Listed below are 11 crystals of space group Immm that contain nickel. Their maximum atomic spin moment and density of states near the Fermi level were calculated in VASP with PBE.

```
crystal	max. spin moment of an atom (μB)	DOS within 0.2 eV of the Fermi level (states/eV per atom)
Ni4Pd	0.70	1.7
Ni2Pd	0.75	1.7
Ni5Pd2	0.76	1.7
Ni2Pt	0.71	1.5
Fe2Ni5	2.69	1.0
Mn2Ni5	3.39	1.0
Mn2Ni3	3.33	1.0
Ni2Cu3	0.20	0.9
Fe2Ni3	2.68	0.9
Fe3Ni2	2.62	0.9
Sr3Ni2O5	0.34	0.5
```

Maximum atomic spin moment ranges from 0.20 μB for Ni2Cu3 to 3.39 μB for Mn2Ni5. Between maximum atomic spin moment and density of states near the Fermi level there is no clear trend in these data. For the 3 crystals that contain iron, the mean maximum atomic spin moment is 2.66 μB, compared with 1.27 μB for the rest.